Listed below are 10 crystals that contain nitrogen, each with its basal-plane Drude plasma energy, elastic constant C33 and basal-plane product of resistivity and mean free path as calculated with PBEsol in VASP.

| crystal | structure | basal-plane Drude plasma energy (eV) | C33 (GPa) | basal-plane product of resistivity and mean free path (×10⁻¹⁶ Ω m²) |
|---|---|---|---|---|
| TaW2CN2 | P-6m2 | 4.76 | 882.5 | 11.9 |
| NbMo2CN2 | P-6m2 | 4.33 | 844.7 | 13.1 |
| NbW2CN2 | P3m1 | 4.60 | 781.7 | 12.0 |
| TaWMoN3 | R3 | 6.02 | 781.0 | 7.7 |
| Nb2CN | P4/mmm | 8.50 | 703.5 | 5.8 |
| WMoN2 | P3m1 | 4.57 | 685.0 | 10.7 |
| Ti2MoN3 | I4/mmm | 8.05 | 673.2 | 4.8 |
| Ta2VN3 | P-6 | 2.81 | 668.9 | 29.6 |
| Ta2WN3 | P-6 | 4.58 | 626.9 | 11.6 |
| TiWN | R3m | 4.76 | 461.7 | 10.4 |

With 882.5 GPa, TaW2CN2 has the highest elastic constant C33 in the table, and TiWN has the lowest, at 461.7 GPa. Within this set, knowing the elastic constant C33 gives no clear indication of the basal-plane product of resistivity and mean free path.

The 4 crystals that contain carbon have a mean elastic constant C33 of 803.1 GPa, the others one of 649.5 GPa. For Ti2MoN3 and Ta2VN3, the elastic constant C33 is close (673.2 GPa and 668.9 GPa), whereas the basal-plane product of resistivity and mean free path is not (4.8 ×10⁻¹⁶ Ω m² and 29.6 ×10⁻¹⁶ Ω m²).